Crystals with the rock-salt structure: elastic constant C11, elastic constant C44 and volume per atom

For each of 12 crystals with the rock-salt structure, the table gives elastic constant C11, elastic constant C44 and volume per atom. Values are results of SevenNet-0 calculations carried out with SevenNet.

```json
[
  {"crystal": "HfC", "C11 (GPa)": 541, "C44 (GPa)": 120.8, "volume per atom (Å³)": 12.571},
  {"crystal": "ZrC", "C11 (GPa)": 517, "C44 (GPa)": 124.2, "volume per atom (Å³)": 13.167},
  {"crystal": "YS", "C11 (GPa)": 193, "C44 (GPa)": 12.8, "volume per atom (Å³)": 21.267},
  {"crystal": "GeSe", "C11 (GPa)": 181, "C44 (GPa)": 21.2, "volume per atom (Å³)": 23.164},
  {"crystal": "ScBi", "C11 (GPa)": 118, "C44 (GPa)": 6.0, "volume per atom (Å³)": 27.636},
  {"crystal": "CaSe", "C11 (GPa)": 86, "C44 (GPa)": 20.8, "volume per atom (Å³)": 26.515},
  {"crystal": "BaSe", "C11 (GPa)": 79, "C44 (GPa)": 15.4, "volume per atom (Å³)": 36.829},
  {"crystal": "LiCl", "C11 (GPa)": 66, "C44 (GPa)": 25.4, "volume per atom (Å³)": 16.944},
  {"crystal": "CuCl", "C11 (GPa)": 52, "C44 (GPa)": 20.9, "volume per atom (Å³)": 16.650},
  {"crystal": "NaCl", "C11 (GPa)": 49, "C44 (GPa)": 11.8, "volume per atom (Å³)": 22.998},
  {"crystal": "KCl", "C11 (GPa)": 32, "C44 (GPa)": 3.8, "volume per atom (Å³)": 32.335},
  {"crystal": "RbCl", "C11 (GPa)": 27, "C44 (GPa)": 5.5, "volume per atom (Å³)": 37.808}
]
```

A larger volume per atom mostly goes with a lower elastic constant C44 in this set. The tendency does not hold for GeSe compared with YS. With a larger volume per atom (23.164 Å³, against 21.267 Å³ for YS), GeSe has a higher elastic constant C44, 21.2 GPa against 12.8 GPa. The highest elastic constant C44 in the table belongs to ZrC (124.2 GPa), the lowest to KCl (3.8 GPa). Along the series LiCl 25.4 GPa, NaCl 11.8 GPa, KCl 3.8 GPa, RbCl 5.5 GPa, the elastic constant C44 rises at some steps and falls at others.